The density, Debye temperature and elastic constant C13 of 17 crystals of space group R-3m were calculated with PET-MAD-S 1.6 in UPET and are listed below.

| crystal | density (g/cm³) | elastic Debye temperature (K) | C13 (GPa) |
|---|---|---|---|
| Mo2SiC | 7.58 | 440.94 | 247.4 |
| Ta2Nb3C5 | 10.34 | 517.83 | 181.7 |
| AuPt | 19.95 | 176.85 | 146.0 |
| GaBiN2 | 9.96 | 322.24 | 108.8 |
| ScAl2InN4 | 5.56 | 797.39 | 89.5 |
| Y4GaN5 | 6.05 | 517.42 | 76.4 |
| Zn2Cu3 | 8.58 | 235.90 | 70.9 |
| Al4GaN5 | 4.86 | 1005.19 | 57.3 |
| ZnAl4Pd | 4.48 | 434.57 | 52.2 |
| Y4Zn2CuIr | 7.24 | 264.85 | 47.5 |
| MgPbS2 | 5.56 | 305.12 | 41.9 |
| Ga13C2 | 5.29 | 324.26 | 41.0 |
| Hg2AsI | 9.03 | 88.47 | 33.4 |
| MgAl | 2.27 | 458.32 | 32.0 |
| LiAgCl2 | 4.00 | 236.65 | 31.8 |
| RbYS2 | 3.61 | 303.38 | 24.4 |
| Zr3PtS8 | 4.39 | 276.15 | 18.5 |

- In most cases, the crystal with the higher density also has the higher elastic constant C13.
- Counterexample: Hg2AsI and ScAl2InN4. Density: 9.03 g/cm³ and 5.56 g/cm³. Elastic constant C13: 33.4 GPa and 89.5 GPa. So Hg2AsI has the higher density and yet the lower elastic constant C13.
- A further counterexample is GaBiN2 compared with Mo2SiC. Its density is higher (9.96 g/cm³ against 7.58 g/cm³), and its elastic constant C13 is nevertheless lower (108.8 GPa against 247.4 GPa).
- The elastic constant C13 is highest for Mo2SiC (247.4 GPa) and lowest for Zr3PtS8 (18.5 GPa).